Calculated volume per atom, Fermi velocity and formation energy for crystals of space group R-3m

The table below lists the calculated volume per atom, Fermi velocity and formation energy of 13 crystals of space group R-3m. All values were obtained with PBEsol in VASP.

| crystal | volume per atom (Å³) | mean Fermi velocity (×10⁵ m/s) | formation energy (eV/atom) |
|---|---|---|---|
| CeTi | 20.63 | 2.412 | 0.2654 |
| NbNi | 14.17 | 4.321 | 0.1292 |
| MnFe3 | 10.72 | 2.716 | 0.0577 |
| W2SiC | 12.65 | 5.136 | 0.0415 |
| AlGa | 16.75 | 14.169 | 0.0235 |
| TaRu | 15.72 | 4.297 | 0.0147 |
| AgAu | 16.79 | 13.431 | -0.0459 |
| TiAl | 16.31 | 2.949 | -0.1897 |
| TiGe | 15.80 | 3.745 | -0.3714 |
| HfNbSi2 | 17.50 | 4.094 | -0.4349 |
| YHg | 26.81 | 4.993 | -0.4450 |
| TiPt | 15.29 | 3.529 | -0.5840 |
| Ti2AlN | 12.99 | 3.269 | -1.2401 |

In this table, the Fermi velocity and the volume per atom show no clear relation to each other. Among these crystals, YHg has the largest volume per atom, at 26.81 Å³, and MnFe3 the smallest, at 10.72 Å³.